The following table gives calculated band gaps for 10 crystals of two elements. The calculations used LDA and were carried out with GPAW. All calculations start from structures previously relaxed with PBE+D3(BJ). Mean atomic masses are included for reference. They follow from the formula of each crystal.

| crystal | structure | band gap (eV) | mean atomic mass (u) |
|---|---|---|---|
| ZrBr4 | P2/c | 2.64 | 82.2 |
| CdS | wurtzite | 0.91 | 72.2 |
| NbCl4 | C2/m | 0.87 | 46.9 |
| Bi2Se3 | C2/c | 0.46 | 131.0 |
| SnSe2 | CdI2 type | 0.20 | 92.2 |
| InSb | P4/nmm | 0.00 | 118.3 |
| As3P | Cm | 0.00 | 63.9 |
| TaSe2 | P6_3mc | 0.00 | 113.0 |
| Nb3Cl8 | P-3m1 | 0.00 | 51.1 |
| ZrCl | R-3m | 0.00 | 63.3 |

Within the present data, the band gap gives little indication of the mean atomic mass.